Crystals of space group Fm-3m: density and volume per atom

For 8 crystals of space group Fm-3m, I calculated the density and volume per atom with r2SCAN in VASP 6.6.1. The results are in the table below.

| crystal | density (g/cm³) | volume per atom (Å³) |
|---|---|---|
| Ba2HfPbO6 | 8.337 | 15.06 |
| KNb2BiO6 | 6.731 | 13.07 |
| Sr2HfCrO6 | 6.714 | 12.41 |
| ThGa12 | 6.195 | 22.04 |
| La2TiAlSe6 | 5.710 | 24.04 |
| Ba2MgWS6 | 4.826 | 23.23 |
| Cs2KAgF6 | 4.485 | 19.50 |
| TiSnBr6 | 3.351 | 40.01 |

The largest volume per atom belongs to TiSnBr6 (40.01 Å³), and the smallest volume per atom to Sr2HfCrO6 (12.41 Å³). The volume per atom and the density tend to move in opposite directions: crystals with a larger volume per atom mostly show a lower density. This does not hold for Ba2HfPbO6 and Sr2HfCrO6. The volume per atom of Ba2HfPbO6 is larger, at 15.06 Å³ against 12.41 Å³, but its density is higher, at 8.337 g/cm³ against 6.714 g/cm³. One might expect Ba2HfPbO6 to be less dense than Sr2HfCrO6, since its atoms occupy more room. Its atoms are, however, heavier on average (75.63 u against 50.17 u), and this accounts for its higher density.